Calculations with PBE in the unnamed code supply the density and volume per atom of 9 crystals of space group Amm2 that contain nitrogen, and these values make up the table below. The mean atomic mass in the table is not a result of the calculations. It follows directly from the chemical formula. PBE usually gives volumes slightly larger than measured, and hence densities slightly too low.

| crystal | density (g/cm³) | mean atomic mass (u) | volume per atom (Å³) |
|---|---|---|---|
| ZrHf3N2 | 11.5 | 109.12 | 15.731 |
| Sr4Bi2PN | 5.4 | 101.68 | 31.324 |
| Zr3TiN2 | 6.3 | 58.26 | 15.242 |
| In3BP3N | 4.9 | 57.77 | 19.647 |
| Cr2MoCN2 | 7.5 | 39.99 | 8.864 |
| Al3B3SbN5 | 3.0 | 25.43 | 13.880 |
| Al3B3AsN5 | 3.0 | 21.53 | 11.872 |
| SiPN3 | 3.0 | 20.22 | 11.053 |
| Al3B3PN5 | 2.7 | 17.87 | 11.109 |

A larger volume per atom is generally accompanied by a higher mean atomic mass in this table. Consider, as a counterexample, Al3B3AsN5 and Cr2MoCN2. The volume per atom is 11.872 Å³ for Al3B3AsN5 and 8.864 Å³ for Cr2MoCN2, whereas the mean atomic mass is 21.53 u and 39.99 u, so the mean atomic mass of Al3B3AsN5 is lower despite its larger volume per atom. Consider the series Al3B3PN5 11.109 Å³, Al3B3AsN5 11.872 Å³, Al3B3SbN5 13.880 Å³. Only one element is exchanged, moving down a group, and the volume per atom increases with every step.